Below are 16 crystals that contain magnesium. For each one, the table shows the band gap and volume per atom that come out of our PBE+D3(BJ) calculations in the unnamed plane-wave code.

| crystal | band gap (eV) | volume per atom (Å³) |
|---|---|---|
| CaMgCl4 (P2/m) | 4.96 | 24.86 |
| Sr2MgFe2Sb2O8 (I4/mmm) | 0.00 | 13.39 |
| MgAl2H8 (P-3m1) | 4.47 | 12.11 |
| Mg2ZnCdCl8 (P-1) | 4.14 | 22.80 |
| MgSbSe3 (R-3) | 0.87 | 25.79 |
| CaMg2HgO4 (R3m) | 1.31 | 11.70 |
| MgSn2O3 (Cmme) | 0.00 | 17.50 |
| MgCd5Te6 (P3m1) | 0.93 | 34.36 |
| MgSnO2 (Imma) | 1.63 | 16.40 |
| MgSiN2 (P-6m2) | 0.00 | 12.89 |
| MgBe3O4 (I-42m) | 5.90 | 7.94 |
| CaMgCl4 (P-3m1) | 5.00 | 24.79 |
| MgCd5Se6 (P3m1) | 0.83 | 28.11 |
| MgCd5S6 (P3m1) | 1.39 | 24.61 |
| MgSnO3 (P4mm) | 1.29 | 13.90 |
| Mg2CuHgO4 (R3m) | 0.00 | 10.57 |

MgCd5S6 1.39 eV, MgCd5Se6 0.83 eV, MgCd5Te6 0.93 eV: we swap one element down its group, but the band gap doesn't move in one direction all the way. Sorting by volume per atom doesn't sort the crystals by band gap in any clear way. With 24.79 Å³ for CaMgCl4 (P-3m1) and 24.61 Å³ for MgCd5S6, the volume per atom barely differs, yet we get 5.00 eV and 1.39 eV for the band gap.